Below are calculated values of the minimum direct gap, volume per atom, formation energy and effective hole mass for 13 crystals of space group P-4m2, obtained with PBEsol in VASP. Calculations of this kind leave open whether every crystal here can be made, and some of them exist only on paper.

\begin{tabular}{lrrrr}
\hline
crystal & minimum direct gap (eV) & volume per atom (Å³) & formation energy (eV/atom) & hole mass (mₑ) \\
\hline
HfSiO4 & 2.33 & 9.859 & -2.7719 & 3.42 \\
In6AsP5 & 0.38 & 25.852 & -0.1975 & 0.08 \\
ZrTiCo2Sb2 & 1.14 & 17.354 & -0.7540 & 1.17 \\
Al6AsP5 & 1.36 & 20.859 & -0.5476 & 0.34 \\
Hf4SiGeSn2O16 & 3.26 & 12.012 & -2.7164 & 1.47 \\
Ga3CuP2Se2 & 0.45 & 20.790 & -0.4242 & 0.19 \\
Sc3AgAs2Se2 & 1.35 & 27.072 & -0.8683 & 0.91 \\
ScNbO4 & 2.18 & 10.422 & -3.0819 & 1.25 \\
ZnHgS2 & 0.48 & 22.155 & -0.4770 & 0.16 \\
CsRbMgSe2 & 1.65 & 34.541 & -0.8215 & 2.28 \\
ScInN2 & 1.92 & 14.840 & -0.8643 & 1.12 \\
NaMgCuTe2 & 1.01 & 27.177 & -0.4311 & 0.34 \\
CdPbSe2 & 1.06 & 33.310 & -0.3786 & 0.63 \\
\hline
\end{tabular}

Of all the crystals listed, In6AsP5 has the highest formation energy (-0.1975 eV/atom) and ScNbO4 the lowest (-3.0819 eV/atom). There is a general tendency for the formation energy to be lower where the minimum direct gap is larger.

Hf4SiGeSn2O16 and ScNbO4 run against this tendency. Although the minimum direct gap of Hf4SiGeSn2O16 is larger, 3.26 eV as against 2.18 eV, its formation energy (-2.7164 eV/atom) is higher than that of ScNbO4 (-3.0819 eV/atom). Averaged over the 3 crystals that contain oxygen, the formation energy is -2.8567 eV/atom, whereas the remaining crystals average -0.5764 eV/atom.